The table lists maximum shift of a host atom and outward shift of the neighbours for 8 point defects in crystals that contain zinc, calculated with SevenNet-0 in SevenNet.

\begin{tabular}{lrrrr}
\hline
crystal & crystal structure & defect & max. shift of a host atom (Å) & mean outward shift of neighbours (Å) \\
\hline
Mg3Zn2CdO6 & P3m1 & O vacancy (site 6 of 6), cell of 35 atoms & 0.164 & -0.105 \\
LiZnP & half-Heusler & P vacancy, cell of 23 atoms & 0.135 & -0.016 \\
Mn2ZnO4 & I4\_1/amd & Mn-on-Zn antisite, cell of 28 atoms & 0.039 & 0.036 \\
Zn2SeS & P-4m2 & Se-on-S antisite, cell of 32 atoms & 0.082 & 0.082 \\
Zn2CdO3 & P3m1 & Cd vacancy, cell of 23 atoms & 0.186 & 0.097 \\
Zn6CdO7 & C2/m & Zn vacancy (site 2 of 3), cell of 41 atoms & 0.289 & 0.173 \\
ZnCdO2 & Cm & Cd-on-Zn antisite (site 2 of 3), cell of 36 atoms & 0.200 & 0.183 \\
MgZnW2O8 & P2 & O vacancy (site 3 of 4), cell of 23 atoms & 0.215 & 0.209 \\
\hline
\end{tabular}

The O vacancy in MgZnW2O8 tops the table in outward shift of the neighbours with 0.209 Å, while the O vacancy in Mg3Zn2CdO6 comes last with −0.105 Å. Crystals with a larger maximum shift of a host atom mostly have a larger outward shift of the neighbours as well. The O vacancy in Mg3Zn2CdO6 and the Mn-on-Zn antisite in Mn2ZnO4 go against this. The maximum shift of a host atom is 0.164 Å for the O vacancy in Mg3Zn2CdO6 and 0.039 Å for the Mn-on-Zn antisite in Mn2ZnO4, while the outward shift of the neighbours is −0.105 Å for the O vacancy in Mg3Zn2CdO6 and 0.036 Å for the Mn-on-Zn antisite in Mn2ZnO4, so the O vacancy in Mg3Zn2CdO6 has the smaller outward shift of the neighbours despite its larger maximum shift of a host atom.